The following 12 films with (100) faces are listed with their ionisation energy and minimum direct gap, as calculated in GPAW with PBEsol. Structures: relaxed with PBE prior to these calculations.

```
crystal            crystal structure                    film  ionisation energy (eV)  minimum direct gap (eV)
GaInN2(100)                   Pmn2_1                  10.2 Å                    5.55                     0.79
In2SeS(100)                   Pmn2_1                   8.2 Å                    5.72                     1.26
ZrTiO4(100)                    I-4m2                   7.8 Å                    6.92                     3.08
NaZnSb(100)                        –  9 Å, Zn at the surface                    3.54                     0.25
ZrGeO4(100)                    I-4m2                   5.8 Å                    6.41                     2.63
ZrHfO4(100)                    I-4m2                   8.1 Å                    6.78                     4.20
Tl2Ag2AsCl(100)               Pmn2_1                   9.2 Å                    4.35                     0.64
Al6Ga4Sb5As5(100)                  –  8 Å, Sb at the surface                    4.64                     0.55
Si2GeC(100)                   Pmn2_1                   8.4 Å                    4.88                     0.49
ZrO2(100)                   P4_2/nmc                  21.7 Å                    5.96                     3.55
TiSnPb2O6(100)                  I4/m                   5.7 Å                    4.45                     2.27
SrAgSeF(100)                  P4/nmm                   6.3 Å                    3.70                     0.55
```

Crystals with a larger minimum direct gap mostly have a higher ionisation energy as well. Against the tendency: minimum direct gap 0.64 eV for Tl2Ag2AsCl(100) and 0.49 eV for Si2GeC(100), ionisation energy 4.35 eV and 4.88 eV. The ionisation energy of Tl2Ag2AsCl(100) is thus lower despite its larger minimum direct gap.

Minimum direct gap ranges from 0.25 eV for NaZnSb(100) to 4.20 eV for ZrHfO4(100). Crystals that contain zirconium (4 of them) average 3.37 eV in minimum direct gap. The remaining crystals average 0.85 eV.